For 15 films that contain gallium, the electron affinity and minimum direct gap were computed at the PBEsol level with CP2K 2026.2. The results are collected in the table. Prior to these calculations, all structures were relaxed using r2SCAN.

| crystal | crystal structure | film | electron affinity (eV) | minimum direct gap (eV) |
|---|---|---|---|---|
| Sr2TaGaO6(100) | I4/m | 5.5 Å | 1.543 | 3.53 |
| AlGa2In2P5(010) | Cm | 7.9 Å | 4.118 | 1.49 |
| GaInAs2(100) | Pmn2_1 | 8.3 Å | 3.925 | 1.24 |
| Ga2BSbAs2(11-20) | P3m1 | 7.8 Å | 4.210 | 1.00 |
| AlGa4Sb2As3(11-20) | R3m | 6.2 Å | 4.675 | 0.28 |
| Ga3As2P(100) | I-4m2 | 6.0 Å | 4.959 | 0.74 |
| Ga3In2As4P(11-20) | R3m | 4.1 Å | 3.681 | 1.75 |
| AlGa2InP4(010) | Cm | 3.9 Å | 3.980 | 2.10 |
| ScGaN2(11-20) | P3m1 | 6.7 Å | 2.480 | 2.01 |
| LiGaPb2O6(10-10) | P-31m | 9.3 Å | 5.703 | 0.63 |
| InGaZnO4(11-20) | R3m | 6.6 Å | 4.835 | 1.63 |
| AlGaIn3P5(11-20) | R3m | 4.0 Å | 3.735 | 2.07 |
| Al4GaSb5(100) | Imm2 | 4.4 Å | 3.819 | 1.42 |
| Ga2SbAs(11-20) | P3m1 | 4.2 Å | 3.829 | 1.47 |
| Ga2BAs3(11-20) | P3m1 | 7.7 Å | 4.252 | 0.99 |

The electron affinity ranges from 1.543 eV for Sr2TaGaO6(100) to 5.703 eV for LiGaPb2O6(10-10). Crystals with a larger minimum direct gap tend to have a smaller electron affinity. An exception is formed by InGaZnO4(11-20) and GaInAs2(100): the minimum direct gap of InGaZnO4(11-20) (1.63 eV) is larger than that of GaInAs2(100) (1.24 eV), yet its electron affinity (4.835 eV) is larger than that of GaInAs2(100) (3.925 eV).